Calculated mean nearest-neighbour distance and density of states near the Fermi level for crystals that contain platinum

We calculate the mean nearest-neighbour distance and density of states near the Fermi level of 11 crystals that contain platinum with PBE, running GPAW 26.7.0, and collect the results in this table. We derive the mean atomic mass from the chemical formula, not from the calculations.

```
crystal            mean atomic mass (u)  mean nearest-neighbour distance (Å)  DOS within 0.2 eV of the Fermi level (states/eV per atom)
PtIrSi2 (P2_1/m)                 110.87                                 2.42                                                       0.14
Cd3Pt3Sn2 (Pmm2)                 144.99                                 2.73                                                       0.37
Pt4SiGe (C2/m)                   146.84                                 2.49                                                       0.26
PtGe2 (I4/mmm)                   113.45                                 2.63                                                       0.57
Al4NiPt3 (R3)                     93.98                                 2.53                                                       0.21
PtO2 (rutile)                     75.69                                 2.00                                                       0.54
PtTe2 (CdI2 type)                150.09                                 2.72                                                       0.42
Mg2PdPt (Heusler)                 87.53                                 2.75                                                       0.38
PtWGe (P-62m)                    150.52                                 2.49                                                       0.68
Li2Pt (P6_3/mmc)                  69.65                                 2.53                                                       0.15
Pt2TeSe2S (Cm)                   117.96                                 2.53                                                       0.22
```

Knowing the mean nearest-neighbour distance of a crystal here tells little about its density of states near the Fermi level. The table's largest mean nearest-neighbour distance belongs to Mg2PdPt (2.75 Å), its smallest to PtO2 (2.00 Å).